The table lists the distance to the site's neighbours and change in volume per atom of 9 point defects in crystals that contain strontium, calculated with PBEsol in VASP.

```
crystal	crystal structure	defect	mean distance to neighbours (Å)	change in volume (%)
Sr2MgSO6	Fm-3m	Li-doped, cell of 40 atoms	2.1073	0.30
SrCaH4	P4/mmm	6.25% O	2.6579	-0.05
Sr2AgPtAs2	P-6m2	Au-doped, cell of 24 atoms	2.5055	0.00
SrCu2Sb2	P4/nmm	12.5% Bi	2.7578	1.21
Sr2Al7In	C222	16.7% Ba	3.5269	0.80
BaSrO2	C2/m	11.1% La, −3.6% biaxial strain in the (11-20) plane	2.4584	-0.38
SrCuP	P6_3/mmc	Mn-doped, cell of 24 atoms	2.3613	0.92
SrHfB2C2	P-3m1	N-doped, cell of 24 atoms	1.7307	-0.06
SrGaAg2	R-3m	25% Ca	3.4462	-2.15
```

Sr2Al7In with 16.7% Ba has the largest distance to the site's neighbours in the table, 3.5269 Å. The smallest is that of N-doped SrHfB2C2, 1.7307 Å. The data show no systematic dependence of change in volume per atom on distance to the site's neighbours.